The table lists minimum direct gap, ionisation energy and electron affinity for 11 single layers that contain tellurium. All values were calculated with HSE06 in VASP. Geometries were not relaxed here. They were taken from a relaxation with r2SCAN.

| crystal | minimum direct gap (eV) | ionisation energy (eV) | electron affinity (eV) |
|---|---|---|---|
| WMoTe3S | 1.4 | 5.2 | 3.77 |
| MoTeSe | 1.7 | 5.4 | 3.74 |
| ThTe3 | 1.6 | 6.0 | 4.57 |
| GaBi2SbTe6 | 1.1 | 5.4 | 4.65 |
| CdBi2Te4 | 1.6 | 5.6 | 4.35 |
| Pt2SnTe6 | 1.2 | 5.1 | 4.26 |
| GaTe | 2.6 | 5.7 | 3.50 |
| BiSbTe2Se | 1.3 | 5.5 | 4.42 |
| In2PbTe4 | 1.0 | 5.5 | 5.20 |
| BiAs5Te7Se2 | 1.0 | 5.3 | 4.42 |
| Sc4Te3Se3 | 1.3 | 5.9 | 4.57 |

In2PbTe4 has the largest electron affinity in the table, 5.20 eV. GaTe has the smallest electron affinity, 3.50 eV. Electron affinity and minimum direct gap tend to move in opposite directions. Where the electron affinity is larger, the minimum direct gap is mostly smaller. Compare ThTe3 with Pt2SnTe6. ThTe3 has the larger electron affinity (4.57 eV against 4.26 eV), but its minimum direct gap is larger (1.6 eV against 1.2 eV).